The following table holds calculated lattice parameter a and maximum zone-centre phonon frequency without LO shift for 6 crystals with the Heusler structure. We run all calculations with vdW-DF-cx in SIESTA 5.4.2.

| crystal | a (Å) | max. phonon at Γ, no LO shift (cm⁻¹) |
|---|---|---|
| LuInCu2 | 6.4675 | 177.55 |
| Ni2AgSn | 6.1476 | 207.45 |
| MgIr2Ge | 6.1242 | 358.48 |
| Li2CuSb | 6.2988 | 378.23 |
| Li2CuAs | 6.0052 | 401.29 |
| Li2CuP | 5.8414 | 445.03 |

Of all crystals in the table, Li2CuP has the highest maximum zone-centre phonon frequency without LO shift (445.03 cm⁻¹) and LuInCu2 the lowest (177.55 cm⁻¹). Most crystals that have a higher maximum zone-centre phonon frequency without LO shift show a smaller lattice parameter a. Compare Li2CuSb with Ni2AgSn: Li2CuSb has the higher maximum zone-centre phonon frequency without LO shift, 378.23 cm⁻¹ against 207.45 cm⁻¹, while its lattice parameter a of 6.2988 Å is larger than the 6.1476 Å of Ni2AgSn. Going down a group in the series Li2CuP 445.03 cm⁻¹, Li2CuAs 401.29 cm⁻¹, Li2CuSb 378.23 cm⁻¹, the maximum zone-centre phonon frequency without LO shift decreases at every step. Averaging the maximum zone-centre phonon frequency without LO shift gives 408.18 cm⁻¹ over the 3 crystals that contain lithium and 247.83 cm⁻¹ over the others.